Calculations with r2SCAN+rVV10 in the unnamed plane-wave code provided the minimum direct gap, lattice parameter a and formation energy of 9 crystals of space group R32 that contain oxygen, which are summarized in the table below. The mean atomic mass listed in the table is not a calculated result. It follows directly from the chemical formula.

```
crystal    mean atomic mass (u)  minimum direct gap (eV)  a (Å)  formation energy (eV/atom)
GeSnO3                    47.87                     0.55  5.541                     -1.3109
SrGeO3                    41.65                     2.31  5.682                     -2.2116
BaGeO3                    51.59                     1.78  5.987                     -2.0688
CaHfAl2O6                 36.85                     4.57  5.189                     -3.4137
SrHfAl2O6                 41.61                     4.38  5.243                     -3.3525
HfAl2PbO6                 53.56                     3.61  5.278                     -2.8460
PbGeO3                    65.57                     1.43  5.657                     -1.3635
MgHfAl2O6                 35.28                     4.52  5.090                     -3.2989
BaHfAl2O6                 46.58                     3.82  5.326                     -3.2150
```

Among these crystals, BaGeO3 has the largest lattice parameter a (5.987 Å), while MgHfAl2O6 has the smallest (5.090 Å). There is a general tendency for the minimum direct gap to be smaller in crystals whose lattice parameter a is larger. Not every pair follows the rule. For SrGeO3 the lattice parameter a is 5.682 Å and for GeSnO3 it is 5.541 Å, yet the minimum direct gap of SrGeO3 (2.31 eV) is larger than that of GeSnO3 (0.55 eV). Crystals that contain germanium, of which there are 4, show a mean lattice parameter a of 5.717 Å, while the other crystals average 5.225 Å.